The minimum direct gaps of 12 crystals of three elements were calculated with LAK in VASP and are tabulated below. Structural relaxation preceded the calculations and was done with PBE. Mean atomic masses derive from the formulas, not from the calculations.

| crystal | structure | mean atomic mass (u) | minimum direct gap (eV) |
|---|---|---|---|
| B2PN | R3m | 17 | 1.74 |
| TiSi3O8 | C2/m | 22 | 2.40 |
| YSc2N3 | P-3m1 | 37 | 1.31 |
| Zr2GeO6 | C222 | 39 | 4.71 |
| MgSnN2 | Ima2 | 43 | 0.35 |
| HgAs2O6 | P-31m | 50 | 1.91 |
| La3NbO7 | Cmmm | 57 | 3.57 |
| Mg4CdSe5 | R3m | 60 | 2.52 |
| LaTaO4 | P2/c | 64 | 4.82 |
| SiGeSn | Pm | 73 | 0.44 |
| Zn3Cd5Se8 | Cm | 87 | 1.45 |
| Li2HgI4 | P-42m | 103 | 2.06 |

The minimum direct gap ranges from 0.35 eV for MgSnN2 to 4.82 eV for LaTaO4. Mean atomic mass and minimum direct gap are not clearly related in these crystals.